**Computed density of states near the Fermi level and energy above the bulk of sheets that contain selenium**

For 11 sheets that contain selenium, the density of states near the Fermi level and energy above the bulk given here were computed at the PBE+D3(BJ) level using GPAW 26.7.0.

```json
[
  {"crystal": "Hf2VSe2S4", "form": "single layer", "DOS within 0.2 eV of the Fermi level (states/eV per atom)": 0.5, "energy above the bulk (J/m²)": 0.46},
  {"crystal": "MnFeTeSe", "form": "single layer", "DOS within 0.2 eV of the Fermi level (states/eV per atom)": 0.6, "energy above the bulk (J/m²)": 0.63},
  {"crystal": "VAlTe2Se2", "form": "2 layers", "DOS within 0.2 eV of the Fermi level (states/eV per atom)": 0.5, "energy above the bulk (J/m²)": 0.56},
  {"crystal": "NbSeO", "form": "2 layers", "DOS within 0.2 eV of the Fermi level (states/eV per atom)": 1.2, "energy above the bulk (J/m²)": 0.53},
  {"crystal": "VSnSeS3", "form": "2 layers", "DOS within 0.2 eV of the Fermi level (states/eV per atom)": 0.5, "energy above the bulk (J/m²)": 0.41},
  {"crystal": "ReW3Se2S6", "form": "2 layers", "DOS within 0.2 eV of the Fermi level (states/eV per atom)": 0.4, "energy above the bulk (J/m²)": 0.62},
  {"crystal": "Pt2TeSe2S", "form": "3 layers", "DOS within 0.2 eV of the Fermi level (states/eV per atom)": 0.3, "energy above the bulk (J/m²)": 0.86},
  {"crystal": "NbW3Se3S5", "form": "2 layers", "DOS within 0.2 eV of the Fermi level (states/eV per atom)": 0.4, "energy above the bulk (J/m²)": 0.63},
  {"crystal": "VPtTe2Se2", "form": "single layer", "DOS within 0.2 eV of the Fermi level (states/eV per atom)": 0.5, "energy above the bulk (J/m²)": 0.62},
  {"crystal": "TaWSeS3", "form": "single layer", "DOS within 0.2 eV of the Fermi level (states/eV per atom)": 0.5, "energy above the bulk (J/m²)": 0.56},
  {"crystal": "Hf3Te2Se3S", "form": "2 layers", "DOS within 0.2 eV of the Fermi level (states/eV per atom)": 0.2, "energy above the bulk (J/m²)": 0.45}
]
```

No clear relation between the energy above the bulk and the density of states near the Fermi level is apparent in this table. The energies above the bulk range from 0.41 J/m² for VSnSeS3 to 0.86 J/m² for Pt2TeSe2S.